The table below lists the bulk modulus and density of 9 crystals of four elements. All values were calculated with MACE-MPA-0 in MACE 0.3.16.

| crystal | bulk modulus (GPa) | density (g/cm³) |
|---|---|---|
| InBAsP (I2_12_12_1) | 67.40 | 4.940 |
| Fe3Co2Ni2W (Cmm2) | 188.06 | 10.403 |
| NiPd2PtSi4 (P-1) | 158.86 | 8.445 |
| NiPd2Ir5Si8 (Cm) | 183.82 | 10.552 |
| Cr4AlGaB4 (Cmmm) | 221.08 | 6.054 |
| Na2La2Sb2O (Imm2) | 48.17 | 5.033 |
| Sr2MgWO6 (Fm-3m) | 128.76 | 6.151 |
| FeNiGe2O6 (R-3) | 115.42 | 5.189 |
| Ga2In4As3P3 (P1) | 62.16 | 4.870 |

Broadly, the density follows the bulk modulus: a higher bulk modulus mostly goes with a higher density. Compare Cr4AlGaB4 with NiPd2PtSi4: the bulk modulus of Cr4AlGaB4 is higher (221.08 GPa against 158.86 GPa), while its density is lower (6.054 g/cm³ against 8.445 g/cm³). This runs against the tendency.